# Results for crystals of space group P3m1: linear thermal expansion coefficient at 300 K, shear modulus, entropy at 298 K and Grüneisen parameter

Below are the linear thermal expansion coefficient at 300 K, shear modulus, entropy at 298 K and Grüneisen parameter of 14 crystals of space group P3m1. None of these values is measured: each was calculated with PET-OMAD-S, using UPET 0.3.1.

```
crystal,linear thermal expansion at 300 K (×10⁻⁶/K),shear modulus (GPa),entropy at 298 K (J/(K·mol of atoms)),Grüneisen parameter at 300 K
GaBPN,4,110,14.3,0.820
Ga2InN3,4,75,19.2,0.837
YScN2,5,53,18.9,1.038
ZnBeS2,6,46,22.4,0.729
SrGaSiH,18,39,25.9,1.508
Al2GaAs2P,4,38,27.9,0.505
GaAlAs2,3,36,31.3,0.313
Al4SbAs3,4,31,30.0,0.455
Al4Sb3As,3,29,32.5,0.337
Al2GaSb3,4,28,35.2,0.452
SiSn,4,28,32.6,0.523
MgBeSe2,7,26,28.4,0.712
CaMgCdSb2,15,24,41.1,1.317
CsRbPdC2,20,14,37.3,1.087
```

There is a general tendency for the entropy at 298 K to fall as the shear modulus rises: a higher shear modulus mostly goes with a lower entropy at 298 K. Al4Sb3As and MgBeSe2 go against this tendency. The shear modulus is higher for Al4Sb3As (29 GPa) than for MgBeSe2 (26 GPa), whereas the entropy at 298 K of Al4Sb3As, 32.5 J/(K·mol of atoms), is higher than that of MgBeSe2, 28.4 J/(K·mol of atoms).

Bear in mind that these calculations say nothing about whether every crystal here can be synthesised. Some are known only as computed structures.